Listed below are 6 crystals of three elements together with their Poisson's ratio, elastic constant C12 and elastic constant C33. These quantities were computed with r2SCAN, and the calculations were run in the unnamed code.

| crystal | structure | Poisson's ratio | C12 (GPa) | C33 (GPa) |
|---|---|---|---|---|
| CoPtCl6 | R-3 | 0.25 | 18.3 | 90 |
| SnPb2Se3 | P-3m1 | 0.25 | 25.8 | 77 |
| LaRuC | P4/nmm | 0.30 | 60.8 | 71 |
| LiNbO3 | R3c | 0.26 | 62.1 | 241 |
| ZrTaN2 | P-6m2 | 0.26 | 179.5 | 592 |
| Pt2RhIr | P3m1 | 0.35 | 211.2 | 438 |

Of all the entries, Pt2RhIr shows the highest elastic constant C12 (211.2 GPa), while CoPtCl6 shows the lowest elastic constant C12 (18.3 GPa). The table shows a tendency for the Poisson's ratio to increase along with the elastic constant C12, such that crystals with a higher elastic constant C12 mostly have a higher Poisson's ratio. ZrTaN2 and LaRuC do not follow the tendency. The elastic constant C12 is 179.5 GPa for ZrTaN2 and 60.8 GPa for LaRuC, so higher for ZrTaN2, while the Poisson's ratio of ZrTaN2 (0.26) is lower than that of LaRuC (0.30).